## Outward shift of the neighbours, maximum shift of a host atom and defect formation energy, calculated for point defects in crystals that contain silicon

Below are 6 point defects in crystals that contain silicon with their outward shift of the neighbours, maximum shift of a host atom and defect formation energy. All values were calculated with PET-MAD-S 1.6 using UPET.

| crystal | crystal structure | defect | mean outward shift of neighbours (Å) | max. shift of a host atom (Å) | defect formation energy (eV) |
|---|---|---|---|---|---|
| ZrTiSi2 | Pmc2_1 | Zr vacancy, cell of 31 atoms | -0.118 | 0.17 | 3.58 |
| Y10Si3Ge3 | P-62m | Y vacancy (next to 3 Ge), cell of 31 atoms | 0.124 | 0.20 | 2.69 |
| W3Si5Ge | Fmm2 | Si vacancy (next to 3 Ge, 2 Si and 5 W), cell of 26 atoms | -0.025 | 0.21 | 1.31 |
| NbSiC2 | P6_3mc | C-on-Si antisite, cell of 32 atoms | -0.186 | 0.29 | 4.86 |
| Si5Ge | Imm2 | Si vacancy (next to 2 Ge and 2 Si), cell of 29 atoms | -0.240 | 0.33 | 3.68 |
| Ti2WMoSi4 | Pmm2 | Si vacancy (next to 1 Mo, 6 Si, 4 Ti and 1 W), cell of 31 atoms | -0.112 | 0.69 | 1.91 |

Where the defect formation energy is higher, the outward shift of the neighbours is mostly smaller. Compare the Y vacancy in Y10Si3Ge3 with the Si vacancy in W3Si5Ge: the defect formation energy is 2.69 eV against 1.31 eV, so higher for the Y vacancy in Y10Si3Ge3, while the outward shift of the neighbours of the Y vacancy in Y10Si3Ge3 is larger, 0.124 Å against -0.025 Å. The pure elements serve as the reservoir for exchanged atoms, and all defects are neutral.